**Films with (11-20) faces, computed band gap, surface energy and mean nearest-neighbour distance**

This table holds calculated band gap, surface energy and mean nearest-neighbour distance for 8 films with (11-20) faces. The calculations used PBEsol as implemented in VASP.

<table>
<tr><th>crystal</th><th>crystal structure</th><th>film</th><th>band gap (eV)</th><th>surface energy (J/m²)</th><th>mean nearest-neighbour distance (Å)</th></tr>
<tr><td>ScCu2IN2(11-20)</td><td>P-6m2</td><td>6.5 Å</td><td>0.00</td><td>0.587</td><td>2.06</td></tr>
<tr><td>Al2GaNi2(11-20)</td><td>P3m1</td><td>6.0 Å</td><td>0.00</td><td>1.757</td><td>2.39</td></tr>
<tr><td>NiCu3(11-20)</td><td>R-3m</td><td>6.2 Å</td><td>0.00</td><td>2.116</td><td>2.42</td></tr>
<tr><td>TiTaSi2(11-20)</td><td>R-3m</td><td>5.4 Å</td><td>0.00</td><td>2.126</td><td>2.48</td></tr>
<tr><td>Ce2NiSi3(11-20)</td><td>P-6m2</td><td>6.0 Å</td><td>0.00</td><td>1.603</td><td>2.50</td></tr>
<tr><td>BaAg2S2(11-20)</td><td>P-3m1</td><td>4.3 Å</td><td>1.30</td><td>0.440</td><td>2.55</td></tr>
<tr><td>Ga4InSb5(11-20)</td><td>R3m</td><td>4.4 Å</td><td>0.94</td><td>0.431</td><td>2.63</td></tr>
<tr><td>Lu(11-20)</td><td>hcp</td><td>10.4 Å</td><td>0.00</td><td>1.260</td><td>3.27</td></tr>
</table>

- A larger band gap mostly goes with a lower surface energy in this table.
- BaAg2S2(11-20) runs against this: its band gap is larger than that of Ga4InSb5(11-20) (1.30 eV against 0.94 eV), yet its surface energy is higher (0.440 J/m² against 0.431 J/m²).
- Of the listed crystals, 3 contain nickel. Their mean surface energy is 1.825 J/m², against 0.969 J/m² for the remainder.